This table contains 9 crystals that contain oxygen. Their longitudinal speed of sound, band gap and volume per atom were not taken from experiment but calculated with HISS in the unnamed plane-wave code.

```json
[
  {"crystal": "Y3AlO", "structure": "Pm-3m", "longitudinal speed of sound (km/s)": 5.8, "band gap (eV)": 0.0, "volume per atom (Å³)": 20.9},
  {"crystal": "Cd2SeO", "structure": "P-4m2", "longitudinal speed of sound (km/s)": 4.0, "band gap (eV)": 1.3, "volume per atom (Å³)": 21.1},
  {"crystal": "Zn2SeO", "structure": "P-4m2", "longitudinal speed of sound (km/s)": 5.1, "band gap (eV)": 2.1, "volume per atom (Å³)": 16.3},
  {"crystal": "HfVSn2O8", "structure": "Immm", "longitudinal speed of sound (km/s)": 7.4, "band gap (eV)": 4.1, "volume per atom (Å³)": 11.4},
  {"crystal": "CaGeO3", "structure": "cubic perovskite", "longitudinal speed of sound (km/s)": 8.9, "band gap (eV)": 4.1, "volume per atom (Å³)": 10.2},
  {"crystal": "SiGeSn2O8", "structure": "I-4m2", "longitudinal speed of sound (km/s)": 7.8, "band gap (eV)": 5.2, "volume per atom (Å³)": 10.7},
  {"crystal": "TiZn2GeO6", "structure": "R3", "longitudinal speed of sound (km/s)": 8.1, "band gap (eV)": 5.2, "volume per atom (Å³)": 9.6},
  {"crystal": "HfSnO4", "structure": "Cmmm", "longitudinal speed of sound (km/s)": 6.9, "band gap (eV)": 5.3, "volume per atom (Å³)": 12.1},
  {"crystal": "GdYSc2O6", "structure": "Pmn2_1", "longitudinal speed of sound (km/s)": 7.3, "band gap (eV)": 7.2, "volume per atom (Å³)": 12.3}
]
```

Of all entries, CaGeO3 has the highest longitudinal speed of sound, at 8.9 km/s, and Cd2SeO the lowest, at 4.0 km/s. The volume per atom and the longitudinal speed of sound largely run in opposite directions: the higher the longitudinal speed of sound, the smaller the volume per atom in most cases. Against this tendency, the volume per atom of Y3AlO (20.9 Å³) is larger than that of Zn2SeO (16.3 Å³), even though the longitudinal speed of sound of Y3AlO (5.8 km/s) is higher than that of Zn2SeO (5.1 km/s). Averaged over the 3 crystals that contain germanium, the longitudinal speed of sound is 8.3 km/s. For the other crystals the average is 6.1 km/s.